Calculated values of net spin moment per atom and volume per atom for crystals of three elements

We calculate the net spin moment per atom and volume per atom of 15 crystals of three elements with r2SCAN in the unnamed plane-wave code, and the table below gives the results. The formula alone gives the mean atomic mass, so this column is not a calculated result.

```
crystal           net moment per atom (μB)  mean atomic mass (u)  volume per atom (Å³)
Na6MnCl8 (Fm-3m)                     0.333                    32                 23.18
SrMnF6 (R-3m)                        0.375                    32                 12.36
Na3CeF6 (Fm-3m)                      0.099                    32                 17.52
CuGeO3 (R-3)                         0.200                    37                  9.75
BaMnF6 (R-3m)                        0.375                    38                 13.76
BaNi4O8 (R-3m)                       0.147                    38                 13.58
Zn5FeO6 (Cm)                         0.348                    40                 11.92
FeCoSi (P-3m1)                       1.000                    48                 10.68
Fe2Co3Ni3 (Pmmm)                     1.636                    58                 10.91
FeCo8Ni3 (P-31m)                     1.616                    59                 10.76
Co3InN (Pm-3m)                       0.656                    61                 11.16
RePbF6 (R-3m)                        0.375                    63                 13.85
MnInCu4 (P6_3mc)                     0.731                    71                 13.73
Cs2MnS2 (Ibam)                       1.000                    77                 33.41
Co3PtRh2 (Cm)                        1.397                    96                 12.83
```

In most cases, a larger net spin moment per atom goes with a higher mean atomic mass. The tendency does not hold for FeCoSi and RePbF6. Although FeCoSi has the larger net spin moment per atom of the two, 1.000 μB against 0.375 μB, its mean atomic mass of 48 u is lower than the 63 u of RePbF6.